### Volume per atom and density of crystals of space group R-3m

The table below lists the volume per atom and density of 12 crystals of space group R-3m, as calculated with PBE in the unnamed plane-wave code.

| crystal | volume per atom (Å³) | density (g/cm³) |
|---|---|---|
| Pd3GePb2 | 19.66 | 11.3 |
| TiTaC2 | 10.72 | 9.8 |
| TiMoN2 | 9.84 | 7.3 |
| NdAl4AuGe2 | 20.84 | 5.9 |
| AlCo | 12.38 | 5.8 |
| MnSe | 19.66 | 5.7 |
| Y3AlN4 | 13.19 | 5.5 |
| CoPd2RuSi8 | 15.06 | 5.5 |
| AlIn | 22.28 | 5.3 |
| Mg4Zn3O7 | 9.85 | 4.9 |
| Al4CoAg | 17.05 | 4.5 |
| ScBN2 | 8.44 | 4.1 |

In this set of crystals, the volume per atom shows no clear dependence on the density. The density is obtained as the mean atomic mass divided by the volume per atom. With the mass in u and the volume in Å³, the quotient is multiplied by 1.6605 to give g/cm³.

Pd3GePb2 is found to have the highest density in the table (11.3 g/cm³), while ScBN2 has the lowest (4.1 g/cm³). For AlCo and MnSe, the density is almost equal (5.8 g/cm³ and 5.7 g/cm³), while the volume per atom is clearly not (12.38 Å³ and 19.66 Å³).